# Crystals that contain sulfur, calculated band gap and effective hole mass

We ran GLLB-SC calculations in GPAW for 9 crystals that contain sulfur and report their band gap and effective hole mass in the following table. All structures were first relaxed with PBEsol and then used as they were.

| crystal | band gap (eV) | hole mass (mₑ) |
|---|---|---|
| GeSeS (C2) | 2.94 | 0.6 |
| ZnBeS2 (P3m1) | 4.90 | 0.6 |
| RbLiS (P4/nmm) | 6.09 | 1.3 |
| Zn2CdS3 (I-4m2) | 3.05 | 0.4 |
| ZnCd6S7 (Cm) | 2.45 | 0.4 |
| Pb3Te2S (I4/mmm) | 0.71 | 0.2 |
| Zn2HgS3 (I-4m2) | 2.02 | 0.3 |
| AlInS3 (R3c) | 3.28 | 0.7 |
| Mg6SeS5 (P31m) | 6.03 | 0.8 |

In most cases, the crystal with the larger effective hole mass also has the larger band gap. An example that does not fit is GeSeS, whose effective hole mass (0.6 mₑ) is larger than that of Zn2CdS3 (0.4 mₑ), although its band gap (2.94 eV) is smaller than that of Zn2CdS3 (3.05 eV). The largest band gap belongs to RbLiS, at 6.09 eV. The smallest belongs to Pb3Te2S, at 0.71 eV.